## Table: Fermi velocity, mean nearest-neighbour distance, maximum zone-centre phonon frequency without LO shift and density of crystals of two elements

Each row of the table is one of 8 crystals of two elements. The columns hold Fermi velocity, mean nearest-neighbour distance, maximum zone-centre phonon frequency without LO shift and density, and these were computed in CP2K with PBEsol.

```
crystal,structure,mean Fermi velocity (×10⁵ m/s),mean nearest-neighbour distance (Å),"max. phonon at Γ, no LO shift (cm⁻¹)",density (g/cm³)
LaHg2,P6/mmm,5.735,3.06,118.5,11.6
InAg,C2/m,12.190,2.87,162.5,9.0
YAg2,I4/mmm,5.765,2.99,175.9,8.1
MoGe2,I4/mmm,4.054,2.70,255.7,8.7
TiAs,NiAs type,3.033,2.59,279.8,5.9
CoSi2,fluorite,7.461,2.31,346.0,5.1
VO2,fluorite,1.533,2.04,571.9,5.3
LaC2,I4/mmm,8.409,1.74,1664.7,5.4
```

On the whole, a higher maximum zone-centre phonon frequency without LO shift goes with a smaller mean nearest-neighbour distance in this table. A few crystals may not follow this. The tendency does not hold everywhere. Take YAg2 and InAg. The maximum zone-centre phonon frequency without LO shift of YAg2 is 175.9 cm⁻¹ and that of InAg is 162.5 cm⁻¹, so YAg2 has the higher maximum zone-centre phonon frequency without LO shift. Even so, the mean nearest-neighbour distance of YAg2 is larger than that of InAg, 2.99 Å compared with 2.87 Å. For the maximum zone-centre phonon frequency without LO shift, the two ends of the range are LaC2 and LaHg2. LaC2 sits at the top with 1664.7 cm⁻¹, and LaHg2 sits at the bottom with 118.5 cm⁻¹.